**Band gaps of crystals of space group I4mm that contain oxygen: calculated values**

We calculated the band gaps of 8 crystals of space group I4mm that contain oxygen with WC, using Quantum ESPRESSO, and collected the results in the table below. Structural relaxation had been performed beforehand with r2SCAN. The column for mean atomic mass followed from the composition alone and did not depend on the calculations.

```
crystal    mean atomic mass (u)  band gap (eV)
ZrTiPb2O6                  64.9          2.213
VMoO5                      32.4          0.000
HfMoO5                     50.6          0.957
Ca3HfTiO7                  38.2          1.744
LaYMgO4                    45.2          2.689
NbMoO5                     38.4          0.000
LaMgScO4                   38.9          2.716
SrLaCuO4                   50.6          0.000
```

The values gave no indication of a clear link between the mean atomic mass and the band gap. Despite a similar mean atomic mass, 38.2 u for Ca3HfTiO7 and 38.4 u for NbMoO5, their band gap differed markedly, at 1.744 eV and 0.000 eV. Band gaps calculated with WC are usually smaller than measured ones. These results did not indicate whether all listed crystals are accessible in practice, and some of them have been described only on paper.